Entries: 11 crystals of three elements. Columns: density and density of states near the Fermi level, as calculated with PBEsol in VASP. Mean atomic mass comes from the formula alone, not from the calculations.

| crystal | structure | mean atomic mass (u) | density (g/cm³) | DOS within 0.2 eV of the Fermi level (states/eV per atom) |
|---|---|---|---|---|
| CaAl2Pb2 | P-3m1 | 102 | 6.3 | 0.2 |
| ZrSb2O | Cmmm | 88 | 6.2 | 0.7 |
| LaAl3Cu | I4mm | 57 | 4.9 | 0.3 |
| Li2CuP | P6_3/mmc | 27 | 3.4 | 0.1 |
| Co2NiPt | Cmmm | 93 | 13.1 | 1.1 |
| MnNi2Pt | Pmmm | 92 | 12.6 | 1.4 |
| CaCuSb | P6_3/mmc | 75 | 5.5 | 0.2 |
| HgSn4S5 | I4/mmm | 84 | 6.0 | 0.2 |
| Zr3HfC4 | P4/mmm | 63 | 8.2 | 0.1 |
| Ti2Al6Mo | C222 | 39 | 4.1 | 0.9 |
| CaCuAs | P6_3/mmc | 60 | 5.1 | 0.1 |

Crystals with a higher mean atomic mass mostly have a higher density. CaAl2Pb2 and MnNi2Pt run against this: CaAl2Pb2 has the higher mean atomic mass (102 u against 92 u), yet its density is lower, 6.3 g/cm³ against 12.6 g/cm³.

Density equals mean atomic mass over volume per atom. CaAl2Pb2 has heavier atoms than MnNi2Pt, but they take up 26.794 Å³ against 12.108 Å³, and that is why CaAl2Pb2 ends up less dense. Of the entries, 4 contain copper. Their density averages 4.7 g/cm³, that of the others 8.1 g/cm³. Co2NiPt has the highest density (13.1 g/cm³), Li2CuP the lowest (3.4 g/cm³).